## Calculated band gaps of crystals that contain cerium

This table holds calculated band gaps for 6 crystals that contain cerium. The calculations used PBEsol and were run in the unnamed code. The mean atomic mass is not a calculated result. It follows from the formula.

```
crystal	band gap (eV)	mean atomic mass (u)
BaCeO3 (R-3c)	2.25	65
CeO2 (P4_2/mnm)	2.12	57
CeO2 (fluorite)	1.99	57
CeIn3 (Pm-3m)	0.00	121
CeC2 (I4/mmm)	0.00	55
Ce3CoBr3 (Pm-3m)	0.00	103
```

The 3 crystals that contain oxygen have a mean band gap of 2.12 eV. The others have a mean of 0.00 eV. No clear link between the mean atomic mass and the band gap is seen here.